This table gives 9 crystals that contain titanium with their mean nearest-neighbour distance and density, calculated in LAMMPS with EAM. Mean atomic mass is taken from the formula alone.

| crystal | structure | mean nearest-neighbour distance (Å) | density (g/cm³) | mean atomic mass (u) |
|---|---|---|---|---|
| MgTi3 | Cu3Au type | 3.00 | 3.7 | 42.0 |
| Ti2Al5Ag | P2 | 2.88 | 4.1 | 42.3 |
| TiNi | WC type | 2.68 | 6.1 | 53.3 |
| Ti3Ag | P6_3/mmc | 2.93 | 5.8 | 62.9 |
| Ti3Cu4W | I4mm | 2.60 | 8.2 | 72.7 |
| TiMo3 | Fm-3m | 2.75 | 8.7 | 83.9 |
| TiPt | R-3m | 2.82 | 12.6 | 121.5 |
| TiTa3 | Fm-3m | 2.85 | 13.7 | 147.7 |
| TiW3 | P4/mmm | 2.75 | 15.4 | 149.8 |

Density spans from 3.7 g/cm³ for MgTi3 to 15.4 g/cm³ for TiW3. Crystals with a higher density mostly have a higher mean atomic mass, with some exceptions. Compare TiNi and Ti3Ag. TiNi has a higher density (6.1 g/cm³ vs 5.8 g/cm³), but its mean atomic mass is lower: 53.3 u vs 62.9 u. Ti3Ag has the heavier atoms but is less dense than TiNi, because its atoms take up more room (17.961 Å³ per atom against 14.497 Å³).